## Density and band gap of crystals of space group R-3m that contain chlorine

This table contains 10 crystals of space group R-3m that contain chlorine with their density and band gap, calculated with PBE in the unnamed code.

```
crystal      density (g/cm³)  band gap (eV)
Li2HCl                 1.576           4.02
Li2BrCl                2.823           5.00
Cs4TiGeCl12            3.006           2.28
Cs4NbBiCl12            3.119           0.62
Cs4TaBiCl12            3.321           1.17
LiCuCl2                3.426           1.77
SrPbCl4                4.135           4.15
ScTaP2Cl2              5.215           0.00
LaTaP2Cl2              5.389           0.00
GdTaP2Cl2              5.917           0.00
```

Crystals that contain phosphorus (3 entries) have a mean band gap of 0.00 eV, the others one of 2.72 eV. In most cases, the larger the band gap, the lower the density. One exception: band gap is 4.15 eV for SrPbCl4 and 0.62 eV for Cs4NbBiCl12, while density is 4.135 g/cm³ for SrPbCl4 and 3.119 g/cm³ for Cs4NbBiCl12, so the density of SrPbCl4 is higher despite its larger band gap.